The table below holds the maximum atomic spin moment and substitution energy of 10 point defects in crystals that contain silver, obtained from PBEsol calculations performed in the unnamed plane-wave code.

```
crystal,crystal structure,defect,max. spin moment of an atom (μB),substitution energy (eV)
AlAgO2,Pna2_1,"Zn-doped, cell of 32 atoms",0.106,5.481
MgInAg2F7,Imma,"Cd-doped, cell of 44 atoms",0.255,2.183
InAgSe2O8,C2/m,"N-doped, cell of 48 atoms",0.283,4.119
Ag2O3,Fdd2,"Pd-doped, cell of 30 atoms",0.344,-0.460
Al2CoAg,P4/mmm,"Sn-doped, cell of 32 atoms",0.574,1.310
ZnAg2GeTe4,I-4,"V-doped, cell of 32 atoms",1.270,0.349
Cs4AgAu3O4,Fmm2,"Co-doped, cell of 36 atoms",1.596,0.266
CoAg,R-3m,"Mg-doped, cell of 32 atoms",1.784,-0.901
AgPt3,Cu3Au type,"Fe-doped, cell of 32 atoms",3.267,-0.845
SmCu4Ag,F-43m,"Pb-doped, cell of 24 atoms",5.463,0.023
```

The highest substitution energy belongs to Zn-doped AlAgO2 (5.481 eV), the lowest to Mg-doped CoAg (-0.901 eV). In most cases, the maximum atomic spin moment is smaller where the substitution energy is higher. Compared with Pd-doped Ag2O3, V-doped ZnAg2GeTe4 has a higher substitution energy, 0.349 eV against -0.460 eV, and nevertheless a larger maximum atomic spin moment, 1.270 μB against 0.344 μB. A mean substitution energy of 2.351 eV is found for the 4 crystals that contain oxygen, against 0.353 eV for all others.

All defects are neutral, and their energies refer to atoms exchanged with the pure elements.